For 17 point defects in crystals that contain antimony, the table gives the outward shift of the neighbours and maximum shift of a host atom, as calculated with PBE in the unnamed code.

```json
[
  {"crystal": "La5Sb3", "crystal structure": "P6_3/mcm", "defect": "La vacancy (8-fold site), cell of 31 atoms", "mean outward shift of neighbours (Å)": 0.0, "max. shift of a host atom (Å)": 0.199},
  {"crystal": "GaBSb2", "crystal structure": "P-4m2", "defect": "Ga-on-B antisite, cell of 64 atoms", "mean outward shift of neighbours (Å)": 0.3, "max. shift of a host atom (Å)": 0.287},
  {"crystal": "LaFe4Sb12", "crystal structure": "Im-3", "defect": "Fe-on-Sb antisite, cell of 34 atoms", "mean outward shift of neighbours (Å)": -0.2, "max. shift of a host atom (Å)": 0.237},
  {"crystal": "GaInSb2", "crystal structure": "P-4m2", "defect": "Sb vacancy (next to 2 Ga and 2 In), cell of 23 atoms", "mean outward shift of neighbours (Å)": 0.0, "max. shift of a host atom (Å)": 1.007},
  {"crystal": "LaSb", "crystal structure": "rock salt", "defect": "La vacancy, cell of 31 atoms", "mean outward shift of neighbours (Å)": 0.0, "max. shift of a host atom (Å)": 0.036},
  {"crystal": "PtSb2", "crystal structure": "Pa-3", "defect": "Sb-on-Pt antisite, cell of 48 atoms", "mean outward shift of neighbours (Å)": 0.2, "max. shift of a host atom (Å)": 0.212},
  {"crystal": "TiCoSb", "crystal structure": "half-Heusler", "defect": "Co vacancy, cell of 23 atoms", "mean outward shift of neighbours (Å)": 0.0, "max. shift of a host atom (Å)": 0.039},
  {"crystal": "ZnSiSb2", "crystal structure": "R3m", "defect": "Si-on-Sb antisite (next to 1 Si and 3 Zn), cell of 28 atoms", "mean outward shift of neighbours (Å)": -0.2, "max. shift of a host atom (Å)": 0.231},
  {"crystal": "GaInSbP", "crystal structure": "P222_1", "defect": "In-on-Sb antisite, cell of 32 atoms", "mean outward shift of neighbours (Å)": 0.0, "max. shift of a host atom (Å)": 0.214},
  {"crystal": "Ga3InSb4", "crystal structure": "Amm2", "defect": "Sb vacancy (next to 4 Ga), cell of 31 atoms", "mean outward shift of neighbours (Å)": 0.0, "max. shift of a host atom (Å)": 0.574},
  {"crystal": "Ga2BiSb", "crystal structure": "R3m", "defect": "Ga vacancy (next to 1 Bi and 3 Sb), cell of 27 atoms", "mean outward shift of neighbours (Å)": -0.3, "max. shift of a host atom (Å)": 0.484},
  {"crystal": "AlIn5SbAs3P2", "crystal structure": "P1", "defect": "P vacancy (next to 4 In), cell of 35 atoms", "mean outward shift of neighbours (Å)": -0.2, "max. shift of a host atom (Å)": 0.663},
  {"crystal": "NiSbO3", "crystal structure": "R3", "defect": "Sb vacancy (site 1 of 2), cell of 39 atoms", "mean outward shift of neighbours (Å)": 0.3, "max. shift of a host atom (Å)": 0.366},
  {"crystal": "AlAgSb4O12", "crystal structure": "P2/m", "defect": "Sb vacancy (site 1 of 2), cell of 35 atoms", "mean outward shift of neighbours (Å)": 0.1, "max. shift of a host atom (Å)": 0.374},
  {"crystal": "LaSbTe", "crystal structure": "P4/nmm", "defect": "Sb vacancy, cell of 23 atoms", "mean outward shift of neighbours (Å)": 0.0, "max. shift of a host atom (Å)": 0.052},
  {"crystal": "In4SbAs2P", "crystal structure": "Amm2", "defect": "Sb-on-In antisite (next to 2 As and 2 Sb), cell of 32 atoms", "mean outward shift of neighbours (Å)": 0.1, "max. shift of a host atom (Å)": 0.104},
  {"crystal": "Ga4SbAsP2", "crystal structure": "R3m", "defect": "P-on-As antisite, cell of 32 atoms", "mean outward shift of neighbours (Å)": -0.1, "max. shift of a host atom (Å)": 0.067}
]
```

No clear link between maximum shift of a host atom and outward shift of the neighbours is visible here. The largest maximum shift of a host atom belongs to the Sb vacancy in GaInSb2, at 1.007 Å. The smallest belongs to the La vacancy in LaSb, at 0.036 Å. For the 5 crystals that contain indium, the maximum shift of a host atom averages 0.512 Å. For the remaining crystals it averages 0.215 Å.